The table below lists the mean nearest-neighbour distance and density of 9 elemental crystals, all calculated with r2SCAN in the unnamed code.

```
crystal        mean nearest-neighbour distance (Å)  density (g/cm³)
Mo (bcc)                                     2.729            10.18
Sn (bcc)                                     3.266             7.35
In (R-3m)                                    3.334             7.25
Pd (hcp)                                     2.738            11.78
C (diamond)                                  1.542             3.54
Pb (I4_1/amd)                                3.227            10.69
In (Cmcm)                                    3.303             7.17
Nb (bcc)                                     2.860             8.57
Ga (I4/mmm)                                  2.832             6.48
```

Of all the crystals listed, In (R-3m) has the largest mean nearest-neighbour distance (3.334 Å) and C the smallest mean nearest-neighbour distance (1.542 Å). In this table, density and mean nearest-neighbour distance show no clear relation.